Maximum shift of a host atom and defect formation energy of point defects in crystals that contain selenium

Calculations with rev-vdW-DF2 in Quantum ESPRESSO were carried out for 14 point defects in crystals that contain selenium, and the resulting maximum shift of a host atom and defect formation energy are collected in the table.

\begin{tabular}{lrrrr}
\hline
crystal & crystal structure & defect & max. shift of a host atom (Å) & defect formation energy (eV) \\
\hline
Hf2TeSeS2 & Pm & F interstitial, cell of 25 atoms & 0.490 & -2.442 \\
TaWSe4 & P-6m2 & F interstitial, cell of 25 atoms & 0.548 & -1.080 \\
TaMoSe4 & P-6m2 & H interstitial, cell of 25 atoms & 0.048 & -0.735 \\
NbMoSe2S2 & P-6m2 & S-on-Se antisite, cell of 24 atoms & 0.025 & -0.464 \\
NbMoTe2Se2 & P-6m2 & Te-on-Se antisite, cell of 24 atoms & 0.113 & 0.689 \\
MgIn2Se4 & R-3m & In interstitial, cell of 29 atoms & 0.165 & 1.356 \\
TiWSe4 & P-6m2 & Se vacancy (next to 3 Ti), cell of 23 atoms & 0.715 & 1.485 \\
MoTeSe & P-6m2 & Mo vacancy (next to 6 Te), cell of 23 atoms & 0.104 & 2.530 \\
GaInSe2 & P3m1 & Se vacancy (site 4 of 4), cell of 31 atoms & 0.263 & 2.791 \\
MoSeS & P6\_3mc & Se vacancy, cell of 23 atoms & 0.049 & 2.808 \\
TaNbSeS3 & P3m1 & C interstitial, cell of 25 atoms & 0.201 & 3.083 \\
WSe2 & P6\_3/mmc & Se interstitial, +0.5\% biaxial strain in the (0001) plane, cell of 25 atoms & 0.334 & 4.813 \\
MoSe2 & P6\_3/mmc & Mo interstitial, cell of 25 atoms & 1.039 & 5.151 \\
W2Se3S & P3m1 & Se-on-W antisite (next to 3 S and 3 Se), cell of 24 atoms & 0.167 & 5.211 \\
\hline
\end{tabular}

The smallest maximum shift of a host atom is obtained for the S-on-Se antisite in NbMoSe2S2 (0.025 Å) and the largest maximum shift of a host atom for the Mo interstitial in MoSe2 (1.039 Å). Within this table, maximum shift of a host atom cannot be predicted from defect formation energy in any evident way. Similar defect formation energy does not mean similar maximum shift of a host atom here: the Mo interstitial in MoSe2 and the Se-on-W antisite in W2Se3S are at 5.151 eV and 5.211 eV in defect formation energy, but at 1.039 Å and 0.167 Å in maximum shift of a host atom. Neutral defects are assumed throughout, and atoms added or removed are exchanged with the pure elements.